Using rVV10 in VASP, we obtained the defect formation energy and maximum gap near the Fermi level of 8 point defects in crystals that contain germanium. The table shows them.

| crystal | crystal structure | defect | defect formation energy (eV) | max. gap near the Fermi level (eV) |
|---|---|---|---|---|
| Ge4Se3S | Pm | Ge-on-S antisite, cell of 32 atoms | 2.346 | 0.311 |
| ScGe2SbTe5 | P3m1 | Te vacancy (next to 3 Ge), cell of 35 atoms | 2.054 | 0.346 |
| GeBi2Sb2Te7 | P3m1 | Sb vacancy (site 2 of 2), cell of 35 atoms | 1.793 | 0.378 |
| GeSnO2 | P4/nmm | O vacancy (next to 4 Ge), cell of 31 atoms | 4.153 | 0.412 |
| Ge2SnPbSe4 | Pm | Ge vacancy (site 1 of 2), cell of 31 atoms | 1.506 | 0.467 |
| Sc2Ge2Te5 | P-3m1 | H interstitial, cell of 37 atoms | 2.062 | 0.484 |
| Ge3SnSe3S | Pm | S-on-Ge antisite (site 2 of 3), cell of 32 atoms | 1.481 | 0.547 |
| GeS2 | Ibam | H interstitial, −2.4% biaxial strain in the (001) plane, cell of 37 atoms | 1.068 | 1.189 |

In most cases, a higher defect formation energy goes with a smaller maximum gap near the Fermi level. The O vacancy in GeSnO2 and the Te vacancy in ScGe2SbTe5 go against this trend. The defect formation energy of the O vacancy in GeSnO2 is higher (4.153 eV against 2.054 eV). Yet its maximum gap near the Fermi level is larger: 0.412 eV against 0.346 eV. For maximum gap near the Fermi level, the H interstitial in GeS2 stands at the top with 1.189 eV. The Ge-on-S antisite in Ge4Se3S stands at the bottom with 0.311 eV. The 3 crystals that contain sulfur have a mean maximum gap near the Fermi level of 0.682 eV. The others have a mean of 0.417 eV.

The defects are neutral, and their energies are given for exchange of atoms with the pure elements.